For 7 crystals that contain nitrogen, the following table gives the effective electron mass and band gap as calculated with GLLB-SC in GPAW 26.7.0. The calculations start from crystal structures relaxed with PBE. The formula fixes the mean atomic mass, so this column does not depend on the calculations.

```
crystal     structure  electron mass (mₑ)  mean atomic mass (u)  band gap (eV)
Si3Ge3N8           R3               0.330                  29.6           4.52
Ca3Ga2N4         C2/c               0.284                  35.1           3.63
Si5PbN8            Pm               0.583                  32.8           2.84
SiGe4SnN8         I-4               0.218                  39.2           2.71
SiGe3Sn2N8         Pm               0.237                  42.5           2.52
AlIn2N3         I-4m2               0.124                  49.8           1.20
Ga2B3As2N3         Cm               0.410                  36.4           0.99
```

The band gap is largest for Si3Ge3N8, at 4.52 eV, and smallest for Ga2B3As2N3, at 0.99 eV. Crystals with a higher mean atomic mass tend to have a smaller band gap, though the relation is not strict. Compared with Ga2B3As2N3, SiGe3Sn2N8 has a higher mean atomic mass, 42.5 u against 36.4 u, but a band gap that is larger, 2.52 eV against 0.99 eV. For the crystals that contain silicon, 4 in number, the mean band gap is 3.15 eV, while the remaining crystals average 1.94 eV.

The calculations do not establish that all of these crystals can be made. Several of them exist only in theory.